Density of states near the Fermi level, maximum zone-centre phonon frequency without LO shift and minimum optical phonon frequency of crystals of four elements: calculated values

In the table, calculated values of the density of states near the Fermi level, maximum zone-centre phonon frequency without LO shift and minimum optical phonon frequency are given for 6 crystals of four elements. The calculations were performed with GPAW at the PBE level.

| crystal | structure | DOS within 0.2 eV of the Fermi level (states/eV per atom) | max. phonon at Γ, no LO shift (cm⁻¹) | min. optical phonon at Γ (cm⁻¹) |
|---|---|---|---|---|
| ZnCuSeS | P3m1 | 0.49 | 282.1 | 62.4 |
| MgCuSeS | P3m1 | 0.56 | 358.7 | 63.0 |
| SrAlCdSi2 | P3m1 | 0.41 | 311.0 | 73.6 |
| TiAlCoMo | Pmmm | 1.11 | 391.2 | 115.2 |
| TaNbCN | P4/mmm | 0.41 | 543.7 | 119.8 |
| TiAlCoMo | F-43m | 1.07 | 320.2 | 139.9 |

When the crystals are divided according to whether they contain aluminium, mean densities of states near the Fermi level of 0.86 states/eV per atom (for the 3 that do) and 0.49 states/eV per atom (for the others) are found. No systematic dependence of the minimum optical phonon frequency on the density of states near the Fermi level can be discerned from these data.